We calculated the maximum atomic spin moments of 16 crystals that contain oxygen with revPBE, using Quantum ESPRESSO 7.5. The table collects the results. Structure relaxation was done separately, with PBE. The mean atomic mass is read off the formula. It is not an output of the calculations.

```
crystal	structure	mean atomic mass (u)	max. spin moment of an atom (μB)
VO2	C2/m	27.6	0.84
SrRuO3	Imma	47.3	1.05
BaSr2CdFe2O6	Cm	52.7	2.80
Mn2CdO4	Fddd	40.9	3.15
TaNbV2O8	Immm	42.0	1.39
VO2	rutile	27.6	0.85
VO2	I4_1/amd	27.6	0.88
Sr3CdFe2O6	C2/m	48.6	2.81
Fe2PbAs2H2O10	C2/m	37.1	3.79
Ti2CoNiO6	R3	30.9	2.46
Ru2PbAs2H2O10	C2/m	42.4	0.61
Sr2HfRuO6	P4/mmm	55.1	0.00
MnIrBi2O6	P4mm	76.1	3.45
FePbO2	P4/mmm	73.8	2.75
Cr2CuO4	I4_1/amd	33.1	2.15
FeNiO2	P4/mmm	36.6	3.57
```

Sorting by maximum atomic spin moment does not bring the mean atomic mass into any clear order. The 3 crystals that contain ruthenium have a mean maximum atomic spin moment of 0.55 μB. The others average 2.38 μB. The maximum atomic spin moment ranges from 0.00 μB for Sr2HfRuO6 up to 3.79 μB for Fe2PbAs2H2O10.